### Computed minimum optical phonon frequency and elastic constant C11 for crystals that contain magnesium

Here are 8 crystals that contain magnesium. Their minimum optical phonon frequency and elastic constant C11 were calculated with PET-OMAD-S in UPET 0.3.1. Mean atomic mass comes straight from the formula, not from the calculations.

| crystal | structure | mean atomic mass (u) | min. optical phonon at Γ (cm⁻¹) | C11 (GPa) |
|---|---|---|---|---|
| MgZnGe2O6 | R3 | 33.1 | 131 | 346.7 |
| MgZn2Cu | P4/mmm | 54.7 | 130 | 97.6 |
| Mg2HgAsP | P3m1 | 71.0 | 90 | 95.8 |
| MgPbTeSe | R3m | 109.5 | 65 | 79.9 |
| MgCu2SeS2 | P3m1 | 49.1 | 47 | 95.1 |
| Ca2Mg4Bi3Sb | P3m1 | 92.6 | 41 | 73.0 |
| Mg3Ag2P2S | P4/mmm | 47.8 | 41 | 119.4 |
| MgCd3Te2S2 | P3m1 | 85.1 | 25 | 66.9 |

MgZnGe2O6 tops the table in minimum optical phonon frequency with 131 cm⁻¹, while MgCd3Te2S2 sits at the bottom with 25 cm⁻¹. The elastic constant C11 and the minimum optical phonon frequency tend to move together: higher elastic constant C11, higher minimum optical phonon frequency.

Compare Mg3Ag2P2S and MgPbTeSe: the elastic constant C11 of Mg3Ag2P2S is higher (119.4 GPa against 79.9 GPa), while its minimum optical phonon frequency is lower (41 cm⁻¹ against 65 cm⁻¹). Averaged over the 3 crystals that contain sulfur, the minimum optical phonon frequency is 38 cm⁻¹, against 91 cm⁻¹ for the rest.